We calculated the maximum atomic spin moment and maximum gap near the Fermi level of 7 point defects in crystals that contain oxygen with AM05, using SIESTA, and the results are collected in the table.

```
crystal    crystal structure                                                             defect  max. spin moment of an atom (μB)  max. gap near the Fermi level (eV)
HfO2                P4_2/nmc  Nb-doped, −2% biaxial strain in the (001) plane, cell of 24 atoms                              0.75                               3.362
TiSiO4                    P2                         Ti vacancy (site 2 of 3), cell of 35 atoms                              0.48                               1.970
K2PO3F                  Pnma                          K vacancy (7-fold site), cell of 27 atoms                              0.11                               4.955
SnO2                   I-42d                                       Sn vacancy, cell of 23 atoms                              1.02                               1.000
SiO2                   I-4m2                                                             20% Bi                              0.23                               3.841
Li6BrClO2             P4/mmm                        Li vacancy (10-fold site), cell of 29 atoms                              0.32                               4.688
Li3CrO4               Pmn2_1                                                            6.25% F                              1.66                               2.562
```

Of all the crystals listed, Li3CrO4 with 6.25% F has the largest maximum atomic spin moment (1.66 μB) and the K vacancy in K2PO3F the smallest (0.11 μB). On the whole, crystals with a larger maximum gap near the Fermi level have a smaller maximum atomic spin moment, though there are exceptions. Nb-doped HfO2 does not fit this tendency: its maximum gap near the Fermi level is larger than that of the Ti vacancy in TiSiO4 (3.362 eV against 1.970 eV), yet its maximum atomic spin moment is larger (0.75 μB against 0.48 μB).